## Table: maximum atomic spin moments of crystals that contain chromium

Runs in VASP with r2SCAN gave the maximum atomic spin moments of the 14 crystals that contain chromium listed in the table. The crystal structures had been relaxed with PBE before these calculations. Mean atomic mass was not a result of the runs. It was worked out from each formula.

```
crystal        structure  max. spin moment of an atom (μB)  mean atomic mass (u)
CrMoO6            P4/mmm                              0.55                  30.5
Rb2NaCrF6          Fm-3m                              2.85                  36.0
CrGa2O4           spinel                              3.65                  36.5
Cr2PbAs2H2O10       C2/m                              2.88                  36.6
Cr2BiPO6              R3                              2.84                  44.0
Zr2CrN3           I4/mmm                              3.16                  46.1
HfTiCrN3            P3m1                              2.49                  53.4
KCrSe2              R-3m                              3.21                  62.3
Hf2TiCrN4          P-3m1                              2.56                  64.1
CrFeAs2            P-3m1                              3.02                  64.4
MgCr4Se8             R3m                              3.10                  66.5
CsCrP2Se7             C2                              2.98                  72.7
LaCrGe3         P6_3/mmc                              2.35                  81.8
CrPd3               R-3m                              3.11                  92.8
```

Comparing the mean atomic mass with the maximum atomic spin moment gave no clear pattern for this set. At the top of the range for maximum atomic spin moment stood CrGa2O4 with 3.65 μB, and at the bottom stood CrMoO6 with 0.55 μB. Not all of these crystals have necessarily been made. Some exist only on paper, and the calculations did not decide the question.